Below are 15 sheets that contain manganese with their maximum atomic spin moment and mean nearest-neighbour distance, each calculated with PBE using GPAW 26.7.0.

```
crystal      max. spin moment of an atom (μB)  mean nearest-neighbour distance (Å)
MnZnPCl                                 4.163                               2.3795
MnSeS                                   2.845                               2.3853
MnBiSbS4                                4.183                               2.6597
MnCl2                                   4.360                               2.5540
MnBiSbTe4                               4.084                               2.9727
MnTe                                    1.623                               2.5621
MnF2                                    4.475                               2.1631
MnPS3                                   4.213                               2.1652
MnBi2Te4                                4.108                               2.9965
MnBi2Te2Se2                             4.085                               2.8821
MnI2                                    4.277                               2.9167
MnPTe3                                  3.800                               2.5233
MnBi2Se4                                4.180                               2.8057
MnBr2                                   4.331                               2.7066
HfMnPTe2                                3.248                               2.6329
```

Knowing the maximum atomic spin moment of a crystal here tells you little about its mean nearest-neighbour distance. The maximum atomic spin moment is largest for MnF2, with 4.475 μB, and smallest for MnTe, with 1.623 μB. The crystals MnPS3 and MnI2 have nearly the same maximum atomic spin moment, 4.213 μB and 4.277 μB, but clearly different values of mean nearest-neighbour distance, 2.1652 Å and 2.9167 Å.